**Crystals that contain lanthanum: computed minimum direct gaps**

For 12 crystals that contain lanthanum, the minimum direct gaps were obtained from TPSS calculations carried out in VASP, and the results are compiled below. The crystal structures had been relaxed beforehand with PBEsol. Unlike the other quantities, the mean atomic mass is fixed by the chemical formula and requires no calculation.

| crystal | mean atomic mass (u) | minimum direct gap (eV) |
|---|---|---|
| LaScAl2O6 (Fm-3m) | 33.38 | 1.881 |
| LaNbO4 (P-4m2) | 49.30 | 2.151 |
| LaAl2BiO6 (Fm-3m) | 49.78 | 2.338 |
| La2SeO2 (P-3m1) | 77.76 | 2.700 |
| LaAl2BiO6 (I-42m) | 49.78 | 2.728 |
| RbLaS2 (R-3m) | 72.12 | 2.943 |
| LaScAl2O6 (I-42m) | 33.38 | 3.189 |
| LaGaO3 (cubic perovskite) | 51.33 | 3.663 |
| LaAlO3 (Imma) | 42.78 | 3.895 |
| LaLuAl2O6 (I-42m) | 46.38 | 3.913 |
| LaScO3 (P3m1) | 46.37 | 3.949 |
| LaScTa2O8 (P2) | 56.15 | 4.170 |

Within this table, the mean atomic mass shows no systematic dependence on the minimum direct gap.